This table summarises the density of states near the Fermi level, work function and net spin moment per atom of 12 single layers. Each value comes from an rVV10 calculation run in the unnamed plane-wave code.

```json
[
  {"crystal": "CoPd5I2", "DOS within 0.2 eV of the Fermi level (states/eV per atom)": 1.177, "work function (eV)": 4.736, "net moment per atom (μB)": 0.51},
  {"crystal": "FeI2", "DOS within 0.2 eV of the Fermi level (states/eV per atom)": 1.111, "work function (eV)": 5.169, "net moment per atom (μB)": 1.33},
  {"crystal": "FeBr2", "DOS within 0.2 eV of the Fermi level (states/eV per atom)": 0.986, "work function (eV)": 5.435, "net moment per atom (μB)": 1.33},
  {"crystal": "MnGeTe3", "DOS within 0.2 eV of the Fermi level (states/eV per atom)": 0.625, "work function (eV)": 4.651, "net moment per atom (μB)": 0.67},
  {"crystal": "CrTe2", "DOS within 0.2 eV of the Fermi level (states/eV per atom)": 0.624, "work function (eV)": 5.306, "net moment per atom (μB)": 0.81},
  {"crystal": "TiVP2Te6", "DOS within 0.2 eV of the Fermi level (states/eV per atom)": 0.617, "work function (eV)": 4.551, "net moment per atom (μB)": 0.31},
  {"crystal": "CrCuBr4", "DOS within 0.2 eV of the Fermi level (states/eV per atom)": 0.582, "work function (eV)": 5.171, "net moment per atom (μB)": 0.50},
  {"crystal": "CdFeBr4", "DOS within 0.2 eV of the Fermi level (states/eV per atom)": 0.577, "work function (eV)": 5.588, "net moment per atom (μB)": 0.67},
  {"crystal": "ZrHfV2Se8", "DOS within 0.2 eV of the Fermi level (states/eV per atom)": 0.481, "work function (eV)": 5.580, "net moment per atom (μB)": 0.19},
  {"crystal": "CrGa2S4", "DOS within 0.2 eV of the Fermi level (states/eV per atom)": 0.394, "work function (eV)": 3.879, "net moment per atom (μB)": 0.30},
  {"crystal": "VCrP2Se8", "DOS within 0.2 eV of the Fermi level (states/eV per atom)": 0.393, "work function (eV)": 5.157, "net moment per atom (μB)": 0.40},
  {"crystal": "NiPS4", "DOS within 0.2 eV of the Fermi level (states/eV per atom)": 0.362, "work function (eV)": 5.533, "net moment per atom (μB)": 0.17}
]
```

For the 3 entries that contain iron, the mean net spin moment per atom comes to 1.11 μB. For all other entries it is 0.43 μB. There is a broad tendency for a larger net spin moment per atom to go with a higher density of states near the Fermi level. Compare CrTe2 with CoPd5I2: the former has the larger net spin moment per atom, at 0.81 μB against 0.51 μB, but its density of states near the Fermi level of 0.624 states/eV per atom is lower than the 1.177 states/eV per atom of CoPd5I2.